This entry collects 8 crystals that contain oxygen. For each one I list the density, minimum optical phonon frequency, elastic constant C11 and mean nearest-neighbour distance, calculated in UPET at the PET-OMat-S level.

```
crystal              density (g/cm³)  min. optical phonon at Γ (cm⁻¹)  C11 (GPa)  mean nearest-neighbour distance (Å)
Ba3Mn4PbO12 (P-3m1)            6.482                          -147.19     201.67                                 2.12
GaCu4AsO8 (I-4m2)              5.385                            99.86     260.66                                 1.85
HfTi2RuO8 (P422)               6.914                           120.16     360.26                                 1.96
CoNi2TeO6 (R3)                 6.117                           148.88     275.46                                 1.99
SrMoGeO6 (P312)                4.696                            67.69     216.39                                 2.00
AlBiO3 (R3c)                   8.281                            79.62     286.07                                 1.99
MoO3 (ReO3 type)               4.306                          -318.99     504.55                                 1.91
SrNiCO2 (P4/mmm)               5.126                          -110.24     162.50                                 2.10
```

I get the lowest elastic constant C11 for SrNiCO2 (162.50 GPa) and the highest elastic constant C11 for MoO3 (504.55 GPa). Where the elastic constant C11 is higher, the mean nearest-neighbour distance is usually smaller. The rule is not strict. Compare HfTi2RuO8 and GaCu4AsO8. The elastic constant C11 of HfTi2RuO8 is higher (360.26 GPa against 260.66 GPa), and still its mean nearest-neighbour distance is larger (1.96 Å against 1.85 Å).

A note on the phonon frequencies: I list imaginary frequencies as negative numbers. Where one appears, the structure is not stable in this form.